We calculate the mean nearest-neighbour distance and minimum direct gap of 7 crystals that contain tin with PBEsol, using VASP, and collect the results in the table below.

```
crystal                mean nearest-neighbour distance (Å)  minimum direct gap (eV)
SrSnB2O6 (R-3)                                        1.56                    4.305
Sc2SnPbO6 (R-3)                                       2.09                    3.343
HgSn2C3N6 (C2/m)                                      1.48                    1.629
NbRhSn (half-Heusler)                                 2.65                    0.909
ZnCd3Sn2O8 (Pm)                                       2.11                    0.557
Cd2SnPb2Se5 (R3m)                                     2.90                    0.312
Si3Ge4Sn (P-4m2)                                      2.44                    0.226
```

Crystals with a larger minimum direct gap tend to have a smaller mean nearest-neighbour distance, although the trend is not strict. The tendency does not hold for SrSnB2O6 and HgSn2C3N6. With a minimum direct gap of 4.305 eV, SrSnB2O6 exceeds HgSn2C3N6 (1.629 eV) in this respect, but its mean nearest-neighbour distance of 1.56 Å is larger than that of HgSn2C3N6, which is 1.48 Å. Of all crystals listed, Cd2SnPb2Se5 shows the largest mean nearest-neighbour distance, at 2.90 Å, while HgSn2C3N6 shows the smallest, at 1.48 Å.